## Computed density and lattice parameter a for crystals with the rock-salt structure

Using PET-MAD-S 1.6 in UPET 0.3.1, we calculated the density and lattice parameter a of 12 crystals with the rock-salt structure, and the results are listed below.

| crystal | density (g/cm³) | a (Å) |
|---|---|---|
| BeO | 3.50 | 3.62 |
| AuSn | 11.16 | 4.05 |
| GeAs | 6.32 | 5.37 |
| BeTe | 5.85 | 5.37 |
| KH | 1.49 | 5.64 |
| AuBr | 9.59 | 5.77 |
| ScBi | 7.73 | 6.02 |
| LaAs | 6.10 | 6.15 |
| CsH | 3.43 | 6.38 |
| LaSb | 6.17 | 6.55 |
| LaBi | 7.84 | 6.66 |
| RbI | 3.48 | 7.40 |

At the top end of the lattice parameter a range sits RbI with 7.40 Å, and at the bottom end sits BeO with 3.62 Å. There is no obvious link between lattice parameter a and density among these crystals. In the series LaAs 6.15 Å, LaSb 6.55 Å, LaBi 6.66 Å, only one element changes, moving down its group, and the lattice parameter a rises at every step. The 3 crystals that contain lanthanum have a mean lattice parameter a of 6.45 Å. The rest average 5.51 Å.